For 7 films that contain silver we calculated the minimum direct gap, ionisation energy and electron affinity with PBEsol, using SIESTA, and collected the results in the table below. The structures used here are not relaxed with the same method. They were relaxed earlier with PBE.

| crystal | crystal structure | film | minimum direct gap (eV) | ionisation energy (eV) | electron affinity (eV) |
|---|---|---|---|---|---|
| Ba2AgAuBi2(11-20) | P-6m2 | 10.0 Å | 0.389 | 3.225 | 2.8 |
| LaAgSO(100) | P4/nmm | 16.4 Å | 1.180 | 3.923 | 2.7 |
| AgInTe2(11-20) | R3m | 7.0 Å | 0.542 | 5.011 | 4.5 |
| Ag2Se(001) | P2_12_12_1 | 7.7 Å | 0.622 | 5.194 | 4.7 |
| LiAgF2(100) | Pmn2_1 | 6.3 Å | 1.908 | 6.341 | 4.6 |
| Ag2GeS3(010) | Cmc2_1 | 3.5 Å | 1.674 | 5.420 | 3.7 |
| Li3AgBrCl3(100) | I4mm | 7.8 Å | 3.462 | 5.947 | 3.1 |

As a rule, the ionisation energy is higher where the minimum direct gap is larger. This is a tendency, not a strict law. Compare LaAgSO(100) with AgInTe2(11-20). Although LaAgSO(100) has the larger minimum direct gap (1.180 eV, against 0.542 eV), its ionisation energy of 3.923 eV is lower than the 5.011 eV of AgInTe2(11-20). The minimum direct gap ranges from 0.389 eV for Ba2AgAuBi2(11-20) to 3.462 eV for Li3AgBrCl3(100).